Computed electron affinity, minimum direct gap and ionisation energy for films with (11-20) faces

This table gives the electron affinity, minimum direct gap and ionisation energy of 9 films with (11-20) faces. All values were calculated with r2SCAN+SOC using the unnamed code. Before these calculations, I relaxed all structures with PBEsol.

| crystal | crystal structure | film | electron affinity (eV) | minimum direct gap (eV) | ionisation energy (eV) |
|---|---|---|---|---|---|
| InCuO2(11-20) | P3m1 | 3.4 Å | 4.036 | 1.144 | 5.1 |
| ZnSnSbAs(11-20) | R3m | 4.3 Å | 4.265 | 1.088 | 5.1 |
| InBP2(11-20) | R3m | 7.3 Å | 4.418 | 0.954 | 5.2 |
| ZnSiSb2(11-20) | R3m | 4.3 Å | 4.415 | 0.846 | 5.2 |
| Ga2SbAs(11-20) | R3m | 10.4 Å | 4.158 | 0.757 | 4.8 |
| GaInTe2(11-20) | R-3m | 4.2 Å | 4.702 | 0.628 | 5.3 |
| GePb2C(11-20) | R3m | 4.0 Å | 4.029 | 0.535 | 4.5 |
| TaPC2(11-20) | R3m | 6.1 Å | 3.827 | 0.485 | 4.1 |
| ZrSiC2(11-20) | P3m1 | 6.6 Å | 3.594 | 0.339 | 3.9 |

There is a general tendency for the electron affinity to be larger when the ionisation energy is higher. This does not hold for InCuO2(11-20) and Ga2SbAs(11-20). Although the ionisation energy of InCuO2(11-20) is higher (5.1 eV compared with 4.8 eV), its electron affinity of 4.036 eV is smaller than the 4.158 eV of Ga2SbAs(11-20). I obtain the highest ionisation energy for GaInTe2(11-20), with 5.3 eV, and the lowest for ZrSiC2(11-20), with 3.9 eV. Of the crystals in the table, 3 contain carbon. Their mean ionisation energy is 4.2 eV, while that of the others is 5.1 eV.